Below, 9 crystals of the CsCl type are compared by their shear modulus, lattice parameter a, Poisson's ratio and maximum zone-centre phonon frequency without LO shift, each calculated with MACE-MPA-0 as implemented in MACE.

```
crystal  shear modulus (GPa)  a (Å)  Poisson's ratio  max. phonon at Γ, no LO shift (cm⁻¹)
AlCo                   116.0   2.85            0.246                                 289.4
FeRu                    93.9   2.96            0.306                                 175.0
AlRh                   103.8   3.00            0.282                                 261.9
AlIr                   109.7   3.01            0.318                                 256.0
TiNi                    21.3   3.02            0.427                                 171.2
ZrOs                   102.8   3.29            0.309                                 165.4
LiZr                    28.2   3.35            0.260                                 369.7
LiIn                    19.4   3.39            0.217                                 280.9
GdMg                    24.3   3.82            0.248                                 197.4
```

Broadly, crystals with a higher Poisson's ratio tend to have a lower maximum zone-centre phonon frequency without LO shift. Still, there are departures from the trend, such as AlRh and GdMg. Here AlRh has the higher Poisson's ratio, at 0.282 against 0.248, while its maximum zone-centre phonon frequency without LO shift is higher, at 261.9 cm⁻¹ against 197.4 cm⁻¹.

We see a further exception when comparing AlIr with FeRu. The Poisson's ratio is higher for AlIr than for FeRu (0.318 and 0.306), whereas the maximum zone-centre phonon frequency without LO shift of AlIr, 256.0 cm⁻¹, is higher than the 175.0 cm⁻¹ of FeRu. Down the group, the maximum zone-centre phonon frequency without LO shift decreases step by step: AlCo 289.4 cm⁻¹, AlRh 261.9 cm⁻¹, AlIr 256.0 cm⁻¹.